**Calculated formation energy and volume per atom for crystals of three elements**

For 8 crystals of three elements, formation energy and volume per atom were calculated with r2SCAN using VASP. The results are tabulated below. The mean atomic mass is derived from the formula rather than computed.

| crystal | formation energy (eV/atom) | mean atomic mass (u) | volume per atom (Å³) |
|---|---|---|---|
| ScBiO3 (P3m1) | −2.3884 | 60.39 | 13.29 |
| Ti3Co7Mo3 (R3m) | −0.0426 | 64.92 | 12.50 |
| LiAlSn (half-Heusler) | −0.2471 | 50.88 | 21.87 |
| ZrHf3Se8 (Pmmm) | −1.1362 | 104.87 | 23.28 |
| Cs3ScBr6 (Fm-3m) | −2.1277 | 92.31 | 43.56 |
| ZrTiO4 (Pmmn) | −3.4579 | 33.85 | 10.58 |
| VBC2 (P3m1) | 0.3504 | 21.44 | 9.06 |
| Ba3Sn2O7 (I4/mmm) | −2.6189 | 63.45 | 15.46 |

The volume per atom ranges from 9.06 Å³ for VBC2 to 43.56 Å³ for Cs3ScBr6. The volume per atom and the mean atomic mass largely follow each other: a larger volume per atom usually comes with a higher mean atomic mass. LiAlSn departs from this. Its volume per atom is larger than that of Ti3Co7Mo3 (21.87 Å³ against 12.50 Å³), yet its mean atomic mass is lower (50.88 u against 64.92 u).